We use VASP to calculate, with PBEsol, the effective hole mass and minimum direct gap of 7 crystals of space group Immm. The table collects the results.

| crystal | hole mass (mₑ) | minimum direct gap (eV) |
|---|---|---|
| Na2NiO2 | 3.5 | 1.0 |
| Li3Ag2F5 | 2.2 | 1.1 |
| Hf3SnO8 | 1.8 | 2.7 |
| TiSi2SnO8 | 1.6 | 1.9 |
| CsO | 1.5 | 1.8 |
| Ce2HfO6 | 1.5 | 2.0 |
| CaMg3H8 | 0.8 | 3.2 |

Crystals with a larger effective hole mass mostly have a smaller minimum direct gap. The tendency fails for Hf3SnO8 against CsO: the effective hole mass of Hf3SnO8 is larger (1.8 mₑ versus 1.5 mₑ), and still its minimum direct gap is larger (2.7 eV versus 1.8 eV). We find the largest effective hole mass for Na2NiO2, at 3.5 mₑ, and the smallest effective hole mass for CaMg3H8, at 0.8 mₑ.